**A look at volume per atom and density in crystals of space group Pm-3n that contain carbon**

For 7 crystals of space group Pm-3n that contain carbon, we calculated the volume per atom and density with PBE, using VASP 6.6.1, and gathered the results in the table. The mean atomic mass is simply worked out from the formula, not calculated like the other properties.

| crystal | volume per atom (Å³) | mean atomic mass (u) | density (g/cm³) |
|---|---|---|---|
| HfC3 | 9.7 | 53.63 | 9.2 |
| Sn3C | 23.0 | 92.04 | 6.6 |
| P3C | 12.9 | 26.23 | 3.4 |
| PC3 | 8.3 | 16.75 | 3.4 |
| B3C | 6.4 | 11.11 | 2.9 |
| C | 7.2 | 12.01 | 2.8 |
| SiC | 12.8 | 20.05 | 2.6 |

Crystals with a higher mean atomic mass tend to have a larger volume per atom as well, though not in every case. The trend does not hold for HfC3 and P3C. With 53.63 u against 26.23 u, HfC3 is the one whose mean atomic mass is higher, but its volume per atom is smaller (9.7 Å³ against 12.9 Å³). Of all the crystals here, Sn3C has the largest volume per atom (23.0 Å³) and B3C the smallest (6.4 Å³).